# Minimum direct gaps of crystals that contain bismuth

For 12 crystals that contain bismuth, minimum direct gaps were calculated with PBE in FLEUR, and the table gives the results. Before these calculations, all structures had been relaxed with PBEsol. The mean atomic mass column follows directly from each formula.

```
crystal        structure  mean atomic mass (u)  minimum direct gap (eV)
Bi2SO2            I4/mmm                 96.40                    1.637
KBiO2               R-3m                 70.02                    1.757
RbBiTe2         P6_3/mmc                137.41                    1.348
Cs2AgBiCl6         Fm-3m                 79.54                    2.752
YNiBi       half-Heusler                118.86                    0.779
Bi2O3               R-3c                 93.19                    2.561
Bi2O3               Fdd2                 93.19                    1.929
Sc2AlBiO6          P-6m2                 42.19                    2.083
CuBiTe2             Pnma                131.93                    0.602
KHf2BiO6            Pmm2                 70.11                    3.498
K2CuBiI6           Fm-3m                111.21                    1.139
Cs3Bi              Fm-3m                151.93                    0.917
```

At the ends of the minimum direct gap range stand CuBiTe2, with 0.602 eV, and KHf2BiO6, with 3.498 eV. A larger minimum direct gap tends to go with a lower mean atomic mass, with some exceptions.

Bi2O3 (R-3c) and KBiO2 go against this tendency. The minimum direct gap of Bi2O3 (R-3c) is 2.561 eV and that of KBiO2 is 1.757 eV, but the mean atomic mass of Bi2O3 (R-3c), 93.19 u, is higher than that of KBiO2, 70.02 u. Averaged over the 6 crystals that contain oxygen, the minimum direct gap is 2.244 eV, against 1.256 eV for the rest.